For 15 crystals of space group I4/mmm that contain oxygen, band gap and mean nearest-neighbour distance were calculated with LDA, using SIESTA. The mean atomic mass is not a calculated result. It follows from the formula.

| crystal | band gap (eV) | mean atomic mass (u) | mean nearest-neighbour distance (Å) |
|---|---|---|---|
| Pb4As2O | 0.0 | 142.1 | 2.63 |
| Ba4Bi2O | 0.6 | 140.5 | 2.98 |
| Ba4Sb2O | 0.7 | 115.5 | 2.95 |
| Ba4As2O | 0.6 | 102.2 | 2.85 |
| Ba2IrO4 | 0.0 | 75.8 | 2.18 |
| Ba2HfO4 | 3.4 | 73.9 | 2.22 |
| InO | 0.6 | 65.4 | 2.19 |
| BaO2 | 2.0 | 56.4 | 1.85 |
| Sr2MoO4 | 0.0 | 47.9 | 2.10 |
| Ca4As2O | 1.1 | 46.6 | 2.52 |
| Zn3Cu2Cl2O4 | 0.0 | 41.6 | 2.10 |
| HfTi2O6 | 1.2 | 41.1 | 2.08 |
| FeO | 0.0 | 35.9 | 2.05 |
| NaCuO | 1.3 | 34.2 | 1.97 |
| SrLi2Nb2O7 | 1.5 | 33.3 | 2.02 |

Of all crystals here, Ba4Bi2O has the largest mean nearest-neighbour distance and BaO2 the smallest. A higher mean atomic mass is mostly found in crystals whose mean nearest-neighbour distance is larger. The trend fails for HfTi2O6 against BaO2. Mean nearest-neighbour distance: 2.08 Å and 1.85 Å. Mean atomic mass: 41.1 u and 56.4 u. So HfTi2O6 has the larger mean nearest-neighbour distance, yet its mean atomic mass is lower. A further exception: Ca4As2O has a larger mean nearest-neighbour distance than Ba2IrO4, 2.52 Å against 2.18 Å, but its mean atomic mass is lower, 46.6 u against 75.8 u. Ba4As2O 2.85 Å, Ba4Sb2O 2.95 Å, Ba4Bi2O 2.98 Å: only one element changes, down the group, and the mean nearest-neighbour distance grows with each step.